For 18 point defects in crystals that contain sulfur, the table gives maximum shift of a host atom, outward shift of the neighbours and maximum gap near the Fermi level. Everything in it was computed with GFN1-xTB in tblite 0.8.0.

| crystal | crystal structure | defect | max. shift of a host atom (Å) | mean outward shift of neighbours (Å) | max. gap near the Fermi level (eV) |
|---|---|---|---|---|---|
| W2MoSe2S4 | Cm | Se-on-S antisite (site 1 of 4), cell of 27 atoms | 0.02 | 0.01 | 1.4 |
| W2Se3S | P3m1 | Se vacancy (site 1 of 3), cell of 23 atoms | 0.10 | -0.08 | 0.3 |
| W4MoSe5S5 | Cm | S-on-Se antisite (site 4 of 5), cell of 30 atoms | 0.04 | 0.00 | 1.5 |
| WSeS | – | S vacancy (site 2 of 3), sheet, cell of 26 atoms | 0.14 | -0.08 | 1.3 |
| W2Mo2Se7S | Cm | Mo vacancy (site 1 of 2), cell of 23 atoms | 0.67 | -0.02 | 0.4 |
| WMoSe2S2 | Pm | Mo-on-W antisite (next to 4 S and 2 Se), cell of 24 atoms | 0.03 | 0.03 | 1.3 |
| W2SeS3 | P3m1 | Se-on-W antisite (next to 6 S), cell of 24 atoms | 0.09 | 0.01 | 0.6 |
| W3MoSe7S | P3m1 | Se vacancy (site 7 of 7), cell of 35 atoms | 0.19 | -0.15 | 0.5 |
| WMoSe3S | P3m1 | W-on-Mo antisite, cell of 24 atoms | 0.04 | -0.04 | 1.0 |
| W3TeS5 | – | W vacancy (next to 5 S and 1 Te), sheet, cell of 26 atoms | 0.56 | -0.09 | 0.9 |
| W2Mo2SeS7 | Pm | W-on-Mo antisite (next to 6 S), cell of 24 atoms | 0.03 | -0.03 | 1.4 |
| Pt4Se7S | – | Pt vacancy (site 3 of 3), sheet, cell of 23 atoms | 0.78 | -0.21 | 0.5 |
| W3SeS5 | – | W vacancy (next to 5 S and 1 Se), sheet, cell of 26 atoms | 0.08 | 0.01 | 0.9 |
| WMoS4 | – | W-on-Mo antisite, sheet, cell of 36 atoms | 0.03 | -0.03 | 1.7 |
| Pt4SeS7 | – | Pt vacancy (next to 6 S), sheet, cell of 35 atoms | 0.27 | 0.26 | 1.2 |
| W3MoSe6S2 | P3m1 | Se vacancy (site 6 of 6), cell of 35 atoms | 0.18 | -0.14 | 0.5 |
| WMoSeS3 | P3m1 | Se vacancy (next to 3 W), cell of 35 atoms | 0.17 | -0.13 | 0.5 |
| W3MoSeS7 | P3m1 | S vacancy (site 7 of 7), cell of 47 atoms | 0.15 | -0.08 | 0.3 |

Crystals with a larger maximum gap near the Fermi level mostly have a smaller maximum shift of a host atom, though not in every case. One exception is the W vacancy in W3TeS5 compared with the Se vacancy in W2Se3S: the maximum gap near the Fermi level of the W vacancy in W3TeS5 is larger (0.9 eV against 0.3 eV), but its maximum shift of a host atom is larger, at 0.56 Å against 0.10 Å.